**Longitudinal speed of sound and Debye temperature of crystals that contain copper**

For 15 crystals that contain copper I calculated the longitudinal speed of sound and Debye temperature with SevenNet-0, running the calculations in SevenNet. The table lists the results. The mean atomic mass follows from the chemical formula alone, so it is not a computed result.

| crystal | structure | longitudinal speed of sound (km/s) | mean atomic mass (u) | elastic Debye temperature (K) |
|---|---|---|---|---|
| NiCu2Pt | C2/m | 4.6 | 95.2 | 295.1 |
| NiCu2Rh2 | Immm | 5.2 | 78.3 | 334.6 |
| NiCuRh | I4mm | 5.6 | 75.0 | 377.6 |
| NiCuRu | P3m1 | 4.8 | 74.4 | 317.7 |
| CoCu2Mo | Amm2 | 5.1 | 70.5 | 314.6 |
| Al5CoCuIrRu2 | Pm | 5.4 | 65.2 | 353.4 |
| CoCu | C2 | 5.0 | 61.2 | 342.5 |
| Fe2NiCu2 | Immm | 5.0 | 59.5 | 339.4 |
| TaNb2Al7Cu2 | Cm | 5.7 | 56.9 | 338.4 |
| Cu5HgSbO6 | P-31c | 4.5 | 56.6 | 239.2 |
| Ba2CoCuO6 | P-3m1 | 4.1 | 49.3 | 262.2 |
| AlCuW2O8 | P2 | 5.4 | 48.9 | 370.4 |
| Al5CoCu3 | P2/m | 5.2 | 42.7 | 326.9 |
| NaCoCuS2 | P3m1 | 4.1 | 41.9 | 291.8 |
| Na2CuSi2O6 | P2_1/c | 4.8 | 23.8 | 366.9 |

Most crystals with a higher Debye temperature also come out with a higher longitudinal speed of sound. This does not hold for Na2CuSi2O6 and NiCu2Rh2: Na2CuSi2O6 has the higher Debye temperature of the two, 366.9 K against 334.6 K, and still the lower longitudinal speed of sound, 4.8 km/s against 5.2 km/s. CoCu and Al5CoCu3 also go against the tendency. CoCu has the higher Debye temperature (342.5 K against 326.9 K), yet its longitudinal speed of sound of 5.0 km/s is lower than that of Al5CoCu3, which is 5.2 km/s.